**Films that contain silicon and their calculated work function, mean nearest-neighbour distance and surface energy**

We consider 9 films that contain silicon. Their work function, mean nearest-neighbour distance and surface energy were calculated at the PBEsol level with the unnamed plane-wave code and are listed in the table.

```
crystal,crystal structure,film,work function (eV),mean nearest-neighbour distance (Å),surface energy (J/m²)
PdSi(001),Pnma,12.2 Å,4.615,2.418,1.810
Pt2SiGe(100),Pmn2_1,9.1 Å,4.936,2.412,1.539
PtSi(100),Pnma,5.6 Å,5.149,2.369,1.737
NiPdSi(010),Amm2,22.5 Å,4.949,2.328,1.789
NiSi(001),Pmmn,14.0 Å,4.561,2.326,2.122
Ni3Pd2PtSi3(010),Amm2,10.5 Å,4.855,2.325,2.011
NiRuSi2(100),Pmn2_1,7.5 Å,4.710,2.297,2.284
CoNiSi4(11-20),R-3m,9.4 Å,5.037,2.289,1.834
TaSi3C4(11-20),P3m1,4.7 Å,4.476,1.849,2.417
```

As a rule, though not without exceptions, the crystals with the larger mean nearest-neighbour distances show the lower surface energies. An example that departs from the trend is PdSi(001). Its mean nearest-neighbour distance of 2.418 Å lies above the 2.369 Å of PtSi(100), yet its surface energy is higher: 1.810 J/m² against 1.737 J/m². The largest mean nearest-neighbour distance in the table belongs to PdSi(001) (2.418 Å), and the smallest to TaSi3C4(11-20) (1.849 Å).